This brief covers 18 crystals of space group R-3m. The minimum optical phonon frequency, mean nearest-neighbour distance, density and maximum zone-centre phonon frequency without LO shift in the table come from my PET-OMAD-S calculations in UPET 0.3.1.

| crystal | min. optical phonon at Γ (cm⁻¹) | mean nearest-neighbour distance (Å) | density (g/cm³) | max. phonon at Γ, no LO shift (cm⁻¹) |
|---|---|---|---|---|
| LiN3 | 108 | 1.4394 | 1.88 | 2238 |
| Si2B13 | -217 | 1.7948 | 2.42 | 1009 |
| Cu2O | 91 | 1.8182 | 3.72 | 705 |
| Al2CS | 105 | 2.2073 | 3.39 | 548 |
| Ti3SiS8 | 73 | 2.3517 | 3.22 | 400 |
| ZrSn3S8 | 44 | 2.5693 | 4.24 | 322 |
| AlGa | 96 | 2.8326 | 4.82 | 248 |
| La2ZnAlAg4 | -26 | 2.7890 | 7.65 | 241 |
| TaNbAs2 | -156 | 2.6071 | 9.87 | 236 |
| NbMo4 | 64 | 2.6517 | 9.78 | 228 |
| LiYTe2 | 93 | 3.0050 | 5.30 | 228 |
| PtRh | 130 | 2.7166 | 17.43 | 225 |
| CaGe2 | 145 | 2.7094 | 4.39 | 224 |
| CuAg | 105 | 2.6845 | 10.04 | 221 |
| AlInBi2 | 50 | 2.9780 | 8.40 | 182 |
| InAgSe2 | 64 | 2.7869 | 7.29 | 158 |
| CsBiTe2 | 44 | 3.3017 | 6.22 | 122 |
| Bi | 64 | 3.0783 | 10.08 | 91 |

Crystals with a higher maximum zone-centre phonon frequency without LO shift mostly have a smaller mean nearest-neighbour distance, though not in every case. I note an exception in AlGa and CuAg. The maximum zone-centre phonon frequency without LO shift is 248 cm⁻¹ for AlGa and 221 cm⁻¹ for CuAg, and the mean nearest-neighbour distance is 2.8326 Å and 2.6845 Å, so the mean nearest-neighbour distance of AlGa is larger. The largest mean nearest-neighbour distance in the table belongs to CsBiTe2, at 3.3017 Å, and the smallest to LiN3, at 1.4394 Å. A negative phonon frequency in the table denotes an imaginary one. It indicates that the structure, in this form, is not stable.